## Calculated bulk modulus and shear modulus for crystals that contain tin

The table lists the bulk modulus and shear modulus of 18 crystals that contain tin, calculated with PET-OMat-S in UPET.

| crystal | bulk modulus (GPa) | shear modulus (GPa) |
|---|---|---|
| Si8SnC3 (C222) | 116.6 | 68.5 |
| Mg2SnO4 (Pbam) | 128.2 | 65.4 |
| Co2IrSn3 (Cmmm) | 131.8 | 65.0 |
| Co2AuSn (P4/mmm) | 143.2 | 61.5 |
| Co3NiAu2Sn2 (Fmmm) | 145.3 | 59.1 |
| Hf4Tl2Sn (Cmmm) | 102.0 | 57.6 |
| Ir3RuSn4 (R3) | 170.8 | 49.5 |
| Co2Ni2Si7Sn (Fmm2) | 148.8 | 48.9 |
| Ni2Pd2Si3Sn (Pm) | 132.2 | 46.2 |
| CoAuSn2 (Pmma) | 89.5 | 34.1 |
| Co3CuAg2Sn2 (Pmm2) | 110.0 | 32.7 |
| Ni8Cu2Ag2SnSb3 (I4/mmm) | 135.3 | 31.8 |
| Fe6SiSn2 (P-62m) | 111.1 | 28.1 |
| Si4GeSn5 (R3m) | 46.9 | 24.8 |
| HfSnS4 (I4_1/a) | 87.5 | 23.6 |
| AuPtGe7Sn (P1) | 67.3 | 23.0 |
| Sn4Te3S (Pm-3m) | 36.9 | 20.5 |
| CuAgSnBi (P3m1) | 54.9 | 14.1 |

Crystals with a higher bulk modulus mostly have a higher shear modulus as well. The tendency fails for Co2Ni2Si7Sn and Si8SnC3. Although Co2Ni2Si7Sn has the higher bulk modulus, 148.8 GPa against 116.6 GPa, its shear modulus of 48.9 GPa is lower than the 68.5 GPa of Si8SnC3. The highest bulk modulus in the table belongs to Ir3RuSn4, at 170.8 GPa, and the lowest to Sn4Te3S, at 36.9 GPa.

These calculations say nothing about whether each crystal can be made, and some of them exist only on paper.